Crystals with the half-Heusler structure and their phonon-limited hole mobility at 300 K and volume per atom

For this table we took 11 crystals with the half-Heusler structure and ran r2SCAN calculations in VASP to get their phonon-limited hole mobility at 300 K and volume per atom. Mobilities combine HSE06 bands (VASP) with GGA electron–phonon couplings (Quantum ESPRESSO).

| crystal | hole mobility at 300 K (cm²/(V s)) | volume per atom (Å³) |
|---|---|---|
| BaSrGe | 16.0 | 40.506 |
| NbInPt | 866.8 | 20.241 |
| TiPdSn | 56.8 | 19.631 |
| TaRuSb | 117.1 | 19.457 |
| ZrPdGe | 150.5 | 19.248 |
| HfRhAs | 227.8 | 18.330 |
| NbGaPt | 967.6 | 18.237 |
| LiMgP | 48.4 | 17.852 |
| LiZnAs | 203.8 | 17.173 |
| NbRhSi | 358.1 | 16.911 |
| LiZnN | 63.5 | 9.611 |

BaSrGe stood out with the largest volume per atom of the set, 40.506 Å³, and LiZnN with the smallest volume per atom, 9.611 Å³. Knowing the volume per atom of a crystal in this set told us little about its phonon-limited hole mobility at 300 K.

The volume per atom alone did not settle the phonon-limited hole mobility at 300 K. HfRhAs at 18.330 Å³ and NbGaPt at 18.237 Å³ were close in volume per atom, yet their phonon-limited hole mobilities at 300 K were 227.8 cm²/(V s) and 967.6 cm²/(V s). When we split the table, the 3 crystals that contain lithium averaged a volume per atom of 14.879 Å³ and the rest one of 21.570 Å³.